### Calculated mean nearest-neighbour distance and surface energy of films with (110) faces that contain nitrogen

For 7 films with (110) faces that contain nitrogen, the mean nearest-neighbour distance and surface energy were calculated with PET-MAD-S 1.6+D3(BJ). The calculations were run in UPET 0.3.1, and the results are collected in the table below.

```
crystal,crystal structure,film,mean nearest-neighbour distance (Å),surface energy (J/m²)
InAlN2(110),I-42d,5.0 Å,1.879,2.19
NbNO(110),I4_1md,5.6 Å,1.880,1.55
Sc3Al2N5(110),I4/mmm,8.7 Å,2.058,1.55
ScAlN2(110),P4/mmm,10.7 Å,2.076,1.57
InN(110),zinc blende,7.1 Å,2.098,1.68
Sc2InN3(110),I4/mmm,6.7 Å,2.216,1.50
YScInN3(110),I4mm,9.5 Å,2.245,1.30
```

The surface energy ranges from 1.30 J/m² for YScInN3(110) to 2.19 J/m² for InAlN2(110). Where the mean nearest-neighbour distance is larger, the surface energy is mostly lower. InN(110) and NbNO(110) run against this tendency. InN(110) has the larger mean nearest-neighbour distance (2.098 Å against 1.880 Å), yet its surface energy is higher (1.68 J/m² against 1.55 J/m²). The 4 crystals that contain scandium have a mean surface energy of 1.48 J/m². For the others, the mean is 1.81 J/m².